The following table collects the density, minimum direct gap and mean nearest-neighbour distance for 13 crystals of space group P-62m. Every entry comes from a calculation with r2SCAN in VASP 6.6.1.

```
crystal   density (g/cm³)  minimum direct gap (eV)  mean nearest-neighbour distance (Å)
RbO                 4.006                      2.5                               2.1560
Zn2SnF6             4.820                      3.8                               2.0869
Y3CCl5              3.574                      1.3                               2.6918
Sr2H3NO6            3.571                      3.7                               1.3408
Y3CF5               4.780                      1.6                               2.2731
Mg4PCl5             2.094                      3.4                               2.4919
NaS                 2.075                      2.1                               2.4956
Mg4PI5              3.625                      2.0                               2.6671
CaLiP               2.222                      1.8                               2.7635
K5LiS3              1.752                      2.1                               2.8148
K5NaTe3             2.525                      1.6                               3.2791
KS                  1.936                      2.2                               2.6549
Mg4PBr5             3.112                      2.8                               2.5618
```

- Comparing the columns, crystals with a larger minimum direct gap mostly have a smaller mean nearest-neighbour distance.
- A departure from this is found for K5LiS3 and Y3CF5. Although the minimum direct gap of K5LiS3 is larger (2.1 eV versus 1.6 eV), its mean nearest-neighbour distance is larger (2.8148 Å versus 2.2731 Å).
- Now follow one element down its group in the periodic table: Mg4PCl5 3.4 eV, Mg4PBr5 2.8 eV, Mg4PI5 2.0 eV. The minimum direct gap falls at each step.